Calculations with PBEsol in VASP provide the ionisation energy, surface energy, band gap and mean nearest-neighbour distance of 9 films that contain nitrogen, which are given in the table below.

```
crystal          crystal structure    film  ionisation energy (eV)  surface energy (J/m²)  band gap (eV)  mean nearest-neighbour distance (Å)
MgSnN2(11-20)                 P3m1   6.8 Å                    5.20                  1.415          0.455                                 2.01
Sc2GaN3(10-10)               P-3m1   8.1 Å                    4.24                  2.859          0.806                                 2.02
NbNO(010)                   P2_1/c  10.0 Å                    3.11                  2.933          0.850                                 1.97
Li3N(10-10)                 P6/mmm   9.4 Å                    2.86                  0.566          0.917                                 2.01
Y2AlInN4(11-20)               P3m1   5.4 Å                    3.87                  1.215          0.920                                 2.03
Al2InPN2(11-20)               P3m1   3.5 Å                    5.78                  0.762          1.989                                 1.92
HfWN2O2(010)                    Pc  10.1 Å                    7.22                  0.664          2.095                                 1.92
MgZnNF(11-20)                P-6m2   3.5 Å                    5.23                  0.482          2.420                                 1.91
AlN(110)               zinc blende  12.4 Å                    5.72                  2.442          2.713                                 1.86
```

The band gap is largest for AlN(110), at 2.713 eV, and smallest for MgSnN2(11-20), at 0.455 eV. On the whole, the crystals with the larger band gap are those with the smaller mean nearest-neighbour distance. Compare Y2AlInN4(11-20) with MgSnN2(11-20). The band gap is larger for Y2AlInN4(11-20) (0.920 eV, against 0.455 eV), while the mean nearest-neighbour distance of Y2AlInN4(11-20) is larger (2.03 Å, against 2.01 Å).